This entry collects the surface energy and mean nearest-neighbour distance of 12 films with (11-20) faces that contain phosphorus. The values are results of MACE-MPA-0+D3(BJ) calculations performed with MACE.

| crystal | crystal structure | film | surface energy (J/m²) | mean nearest-neighbour distance (Å) |
|---|---|---|---|---|
| Ga2In3As3P2(11-20) | R3m | 4.2 Å | 0.63 | 2.45 |
| In2PN(11-20) | P3m1 | 7.8 Å | 0.72 | 2.22 |
| In5Sb2AsP2(11-20) | R3m | 8.7 Å | 0.58 | 2.62 |
| Al5As3P2(11-20) | R3m | 7.9 Å | 0.94 | 2.38 |
| AsP(11-20) | R3m | 21.8 Å | 0.77 | 2.36 |
| In3AsP2(11-20) | P3m1 | 4.2 Å | 0.64 | 2.53 |
| AlInP2(11-20) | R3m | 8.0 Å | 0.88 | 2.39 |
| CaCdGeP2(11-20) | P6_3mc | 4.0 Å | 0.77 | 2.53 |
| Al2PN(11-20) | P3m1 | 5.2 Å | 1.16 | 1.96 |
| Al2SbP(11-20) | P3m1 | 10.2 Å | 0.67 | 2.41 |
| GaP(11-20) | wurtzite | 3.9 Å | 0.89 | 2.30 |
| Al4GaSb4P(11-20) | R3m | 8.5 Å | 0.67 | 2.55 |

At the upper end of the range in surface energy stands Al2PN(11-20), with 1.16 J/m². At the lower end stands In5Sb2AsP2(11-20), with 0.58 J/m². In general, a higher surface energy is accompanied by a smaller mean nearest-neighbour distance, though the relation is not strict. Compare Al5As3P2(11-20) and In2PN(11-20): the surface energy is higher for Al5As3P2(11-20) (0.94 J/m² against 0.72 J/m²), whereas the mean nearest-neighbour distance of Al5As3P2(11-20) is larger (2.38 Å against 2.22 Å). This does not follow the tendency. CaCdGeP2(11-20) and Al2SbP(11-20) also run counter to the general trend: with 0.77 J/m² against 0.67 J/m², CaCdGeP2(11-20) has the higher surface energy, while its mean nearest-neighbour distance (2.53 Å) is larger than that of Al2SbP(11-20) (2.41 Å).